This page collects the calculated volume per atom and formation energy of 8 crystals that contain oxygen, obtained with PBE+D4 in CP2K.

```
crystal            volume per atom (Å³)  formation energy (eV/atom)
CaLiO2 (P4/mmm)                   11.67                      -2.018
CaCuO2 (P4/mmm)                   11.94                      -1.806
LiAuO2 (C2/c)                     13.04                      -0.878
CaAgO2 (Cmme)                     13.44                      -1.613
NaCaO2 (P4/mmm)                   13.84                      -1.850
AuBiO2 (P4mm)                     15.58                      -0.362
HgO (zinc blende)                 18.38                      -0.211
In3Au5O4 (C2/m)                   19.70                      -0.148
```

In3Au5O4 tops the table in volume per atom with 19.70 Å³, while CaLiO2 is at the bottom with 11.67 Å³. Where the volume per atom is larger, the formation energy is usually higher too. Not all crystals follow this. NaCaO2 has a larger volume per atom than LiAuO2 (13.84 Å³ against 13.04 Å³) but a lower formation energy (-1.850 eV/atom against -0.878 eV/atom). Averaged over the 4 crystals that contain calcium, the volume per atom is 12.72 Å³. For the others it is 16.68 Å³.